The change in volume per atom, maximum atomic spin moment and substitution energy of bismuth-doped crystals that contain tin, calculated

The table gives change in volume per atom, maximum atomic spin moment and substitution energy for 8 bismuth-doped crystals that contain tin, calculated with PBEsol in the unnamed plane-wave code.

```
crystal,crystal structure,defect,change in volume (%),max. spin moment of an atom (μB),substitution energy (eV)
MnSnO3,R3c,"Bi-doped, cell of 40 atoms",1.136,3.9,1.3
Fe3Sn,P6_3/mmc,"Bi-doped, cell of 24 atoms",2.119,2.3,1.4
VCo2Sn,Heusler,"Bi-doped, cell of 32 atoms",0.937,1.0,1.8
SiSnSe2S2,C2,"Bi-doped, +3% biaxial strain in the (001) plane, cell of 30 atoms",1.858,0.1,2.3
Ge2SnO6,C2/c,"Bi-doped, cell of 36 atoms",1.631,0.2,2.4
Sr4SnO6,R-3c,"Bi-doped, cell of 44 atoms",1.709,0.1,2.9
Sr2SnO4,Cmce,"Bi-doped, cell of 28 atoms",4.082,0.2,3.0
Si3SnO8,Immm,"Bi-doped, cell of 48 atoms",1.993,0.1,4.5
```

As a rule, though with exceptions, a crystal with a larger maximum atomic spin moment here has a lower substitution energy. Bi-doped Sr2SnO4 and Bi-doped SiSnSe2S2 are an exception. The maximum atomic spin moment of Bi-doped Sr2SnO4, 0.2 μB, exceeds that of Bi-doped SiSnSe2S2, 0.1 μB, yet the substitution energy of Bi-doped Sr2SnO4 is higher: 3.0 eV against 2.3 eV. Defect energies here are for neutral defects, with atoms exchanged with the pure elements.